The following table contains calculated values: the transverse speed of sound and estimated Vickers hardness of 9 crystals that contain germanium, obtained with PBEsol in the unnamed code. Calculations of this kind do not show whether all of these crystals can be made, and some of them exist only on paper.

| crystal | structure | transverse speed of sound (km/s) | estimated Vickers hardness (GPa) |
|---|---|---|---|
| SiGe2Sn3 | P3m1 | 2.53 | 5.05 |
| Si2Ge3C | P3m1 | 3.64 | 8.68 |
| Si3GeSn2N8 | Cc | 4.15 | 12.30 |
| Si3Ge2SnN8 | Cc | 4.53 | 14.04 |
| Si3Ge3N8 | Cc | 5.01 | 16.23 |
| Ge3Sn3N8 | Imm2 | 4.07 | 17.53 |
| Si2GeSn3N8 | Cm | 4.33 | 18.22 |
| SiGe2Sn3N8 | Cm | 4.26 | 18.49 |
| Si4GeC5 | P3m1 | 6.81 | 26.80 |

On the whole, the crystals with the higher transverse speed of sound are also those with the higher estimated Vickers hardness. An exception is Si3Ge3N8. Its transverse speed of sound of 5.01 km/s exceeds the 4.26 km/s of SiGe2Sn3N8, but its estimated Vickers hardness, 16.23 GPa, is lower than that of SiGe2Sn3N8, 18.49 GPa.